# Calculated minimum direct gap, effective electron mass, volume per atom and formation energy of crystals that contain lead

For 14 crystals that contain lead, the table gives the minimum direct gap, effective electron mass, volume per atom and formation energy as calculated with PBE in VASP.

```
crystal	structure	minimum direct gap (eV)	electron mass (mₑ)	volume per atom (Å³)	formation energy (eV/atom)
Cs4PbTeC	R3m	1.07	1.59	58.5	0.04
ZrAl2PbO6	I-42m	2.91	0.99	10.6	-2.56
Al2SnPbO6	Imm2	1.63	0.47	11.0	-2.04
Rb6PbO5	I4mm	1.30	0.45	22.4	-1.06
PbZrO3	I4/m	2.46	0.42	18.0	-2.47
Pb5Te4S	R3m	0.95	0.42	44.2	-0.28
Rb2SrPbBr6	P2_1/c	2.66	0.39	40.0	-1.74
Sr2TiPbO6	Fm-3m	1.72	0.37	13.9	-2.37
ZrSnPb2O6	I4mm	2.68	0.33	14.6	-1.95
ZrHfPb2O6	I4mm	2.67	0.33	14.7	-2.54
ZrSiGePbO8	P2	1.20	0.33	11.1	-1.98
ZrSn2Pb3O9	P-3m1	2.69	0.32	14.3	-1.74
SiSn2PbO8	C2	1.05	0.30	14.1	-1.56
Sr3Ti2PbO9	P4/mmm	1.26	0.30	13.4	-2.60
```

A higher formation energy mostly goes with a larger volume per atom. Compared with ZrHfPb2O6, ZrSiGePbO8 has the higher formation energy (-1.98 eV/atom against -2.54 eV/atom), yet its volume per atom is smaller, at 11.1 Å³ against 14.7 Å³. Crystals that contain oxygen (11 in the table) average 14.4 Å³ in volume per atom, the others 47.6 Å³.